Crystals that contain copper: volume per atom and density

Calculation setup: LDA, code VASP. The table gives volume per atom and density for 15 crystals that contain copper. The average atomic mass column is taken from the chemical formula, not computed.

| crystal | structure | mean atomic mass (u) | volume per atom (Å³) | density (g/cm³) |
|---|---|---|---|---|
| CuI | P6_3/mmc | 95.22 | 26.2 | 6.0 |
| CdCu2GeSe4 | I-42m | 78.50 | 22.0 | 5.9 |
| CuSn | NiAs type | 91.13 | 17.8 | 8.5 |
| NbCu | rock salt | 78.23 | 15.8 | 8.2 |
| TlCuF6 | Fm-3m | 47.74 | 15.7 | 5.1 |
| Al2Cu | I4/mmm | 39.17 | 15.2 | 4.3 |
| YInCu4 | F-43m | 76.32 | 14.6 | 8.7 |
| Cu3Sn | Fm-3m | 77.34 | 13.4 | 9.6 |
| Cu2O | Pn-3m | 47.70 | 12.2 | 6.5 |
| Cu3Pt | Cu3Au type | 96.43 | 12.0 | 13.4 |
| AlCu3 | Fm-3m | 54.41 | 11.6 | 7.8 |
| CuO | P4/nmm | 39.77 | 11.1 | 6.0 |
| CuF2 | P2_1/c | 33.85 | 10.5 | 5.3 |
| CuO | P4_2/mmc | 39.77 | 10.3 | 6.4 |
| CuO2 | Cmcm | 31.85 | 8.8 | 6.0 |

The volume per atom of CuI is the largest in the set (26.2 Å³), and that of CuO2 is the smallest (8.8 Å³). There is a positive tendency between volume per atom and mean atomic mass. Where the volume per atom is larger, the mean atomic mass is mostly higher too. Compare TlCuF6 with Cu3Pt: volume per atom 15.7 Å³ against 12.0 Å³, so TlCuF6 has the larger volume per atom. Its mean atomic mass, 47.74 u, is still lower than the 96.43 u of Cu3Pt. Another case of this kind concerns Al2Cu and AlCu3. Of the two, Al2Cu has the larger volume per atom, 15.2 Å³ as opposed to 11.6 Å³, whereas its mean atomic mass is lower: 39.17 u against 54.41 u for AlCu3. The volume per atom of Cu2O (12.2 Å³) is close to that of Cu3Pt (12.0 Å³). Their mean atomic mass values, 47.70 u and 96.43 u, are not. The 4 crystals that contain oxygen have a mean volume per atom of 10.6 Å³, the rest a mean of 15.9 Å³.

Volumes from LDA tend to come out a little small, which makes the densities a little high.